The table below lists the volume per atom and band gap on the k-point mesh of 13 crystals that contain vanadium, as calculated with PBE+U in VASP. A gap below 0.1 eV counts as zero.

| crystal | structure | volume per atom (Å³) | gap on the k-point mesh (eV) |
|---|---|---|---|
| V4InTlO9 | C2/m | 14.20 | 1.12 |
| CaVOF4 | Fdd2 | 15.37 | 2.63 |
| LiTi2VF11 | C2/m | 12.69 | 0.42 |
| BaV2O4 | Pca2_1 | 13.80 | 1.44 |
| Li3VNi3O8 | R-3m | 9.61 | 0.00 |
| VRhO3 | R3c | 10.75 | 1.04 |
| Ti3VO6 | Cmmm | 11.25 | 0.00 |
| NdV4Mn3O12 | C2/m | 10.94 | 0.45 |
| Ba2SrV2O8 | R3m | 15.84 | 3.79 |
| Ta2VCrO8 | Cmmm | 11.41 | 1.37 |
| CaV3NiO10 | P-1 | 13.08 | 0.70 |
| Rb2LiV3F12 | R-3m | 16.10 | 2.13 |
| K2V5O10 | P1 | 14.79 | 1.40 |

Crystals with a larger volume per atom mostly have a larger band gap on the k-point mesh as well. Compare LiTi2VF11 with VRhO3. The volume per atom of LiTi2VF11 is 12.69 Å³, that of VRhO3 10.75 Å³, and yet the band gap on the k-point mesh of LiTi2VF11 (0.42 eV) is smaller than that of VRhO3 (1.04 eV). Another counter-example is provided by CaV3NiO10 and Ta2VCrO8. Of the two, CaV3NiO10 has the larger volume per atom (13.08 Å³ against 11.41 Å³), but its band gap on the k-point mesh (0.70 eV) is smaller than that of Ta2VCrO8 (1.37 eV).